### Maximum atomic spin moment and gap between filled and empty levels in point defects in crystals that contain oxygen

The table lists maximum atomic spin moment and gap between filled and empty levels for 19 point defects in crystals that contain oxygen. All values were calculated with HSE06 in VASP 6.6.1. All structures come from an earlier relaxation with r2SCAN.

```
crystal,crystal structure,defect,max. spin moment of an atom (μB),gap between filled and empty levels (eV)
SrTa2O6,P4/mmm,"Ta vacancy, cell of 35 atoms",0.35,2.725
HfSiO4,I4_1/amd,"Ru-doped, cell of 48 atoms",3.04,2.688
YAlO3,Pnma,4.17% P,0.33,1.854
Ba3MoO6,C2/m,"P-doped, cell of 30 atoms",0.32,1.721
LaAlO3,R-3c,"Pd-doped, cell of 40 atoms",0.59,1.641
MgTiO3,R-3,16.7% P,0.38,1.530
Sr3GeO5,P-43m,"Bi-doped, cell of 36 atoms",0.18,1.493
MgCr4CoO8,F-43m,12.5% N,2.90,1.319
SiO2,P3_221,8.33% Au,0.29,1.139
LaGaO3,R-3c,"Pb-doped, cell of 40 atoms",0.32,0.972
TiVO3,R3c,"Ti vacancy, cell of 39 atoms",2.32,0.921
Ba2ZrPbO6,I4/m,16.7% N,0.58,0.865
TiO2,P6_422,16.7% F,0.50,0.839
PbO2,Pbcn,"In-doped, cell of 24 atoms",0.44,0.480
TiCd2SnO6,R3,"Cd vacancy (site 1 of 2), cell of 39 atoms",0.43,0.238
Ta2O5,Cmmm,10% H,0.32,0.043
WO3,P4/nmm,"Y-doped, cell of 32 atoms",1.25,0.000
WPbO4,P2_13,"Bi-doped, cell of 24 atoms",0.25,0.000
BeO,wurtzite,"P-doped, cell of 72 atoms",0.35,0.000
```

In this table, maximum atomic spin moment and gap between filled and empty levels show no clear relation. Maximum atomic spin moment spans from 0.18 μB for Bi-doped Sr3GeO5 to 3.04 μB for Ru-doped HfSiO4. So Ru-doped HfSiO4 has the largest maximum atomic spin moment and Bi-doped Sr3GeO5 the smallest maximum atomic spin moment.